### Calculated minimum direct gaps of crystals of space group P4/nmm

I calculated the minimum direct gaps for 10 crystals of space group P4/nmm with PBE, using Quantum ESPRESSO 7.5, and list the results below. The crystal structures were relaxed beforehand with PBEsol. The mean atomic mass is not a calculated result but follows directly from the formula.

| crystal | mean atomic mass (u) | minimum direct gap (eV) |
|---|---|---|
| Li2TiSiO5 | 19 | 3.75 |
| RbLiS | 41 | 3.07 |
| NaMnAs | 51 | 0.43 |
| CsLaMoO5 | 56 | 3.18 |
| CaLiSb | 56 | 0.80 |
| WO3 | 58 | 0.67 |
| LaClO | 63 | 4.04 |
| PbClF | 87 | 3.51 |
| LaIO | 94 | 3.25 |
| Bi2Se2O | 118 | 0.80 |

There is no evident tendency linking minimum direct gap and mean atomic mass among these entries. Mean minimum direct gap: 3.49 eV for the 3 crystals that contain lanthanum, 1.86 eV for the rest.